Calculated minimum direct gap and electron affinity of films with (110) faces

The table below lists the minimum direct gap and electron affinity of 6 films with (110) faces, calculated at the vdW-DF-C09 level with SIESTA.

<table>
<tr><th>crystal</th><th>crystal structure</th><th>film</th><th>minimum direct gap (eV)</th><th>electron affinity (eV)</th></tr>
<tr><td>GaAgSe2(110)</td><td>I-42d</td><td>8.4 Å</td><td>1.452</td><td>4.38</td></tr>
<tr><td>InSb(110)</td><td>zinc blende</td><td>6.9 Å</td><td>0.819</td><td>4.26</td></tr>
<tr><td>KH(110)</td><td>rock salt</td><td>15.9 Å</td><td>2.945</td><td>0.41</td></tr>
<tr><td>CdTe(110)</td><td>zinc blende</td><td>11.7 Å</td><td>1.389</td><td>3.81</td></tr>
<tr><td>GaAs(110)</td><td>zinc blende</td><td>8.0 Å</td><td>1.249</td><td>3.85</td></tr>
<tr><td>MgZnO2(110)</td><td>P4/mmm</td><td>8.6 Å</td><td>2.689</td><td>3.15</td></tr>
</table>

A larger minimum direct gap tends to go with a smaller electron affinity, although not in every case. Compare GaAgSe2(110) with GaAs(110): minimum direct gap 1.452 eV against 1.249 eV, electron affinity 4.38 eV against 3.85 eV. Here the larger minimum direct gap comes with a larger electron affinity, contrary to the tendency. At the top of the range for electron affinity is GaAgSe2(110), with 4.38 eV. At the bottom is KH(110), with 0.41 eV.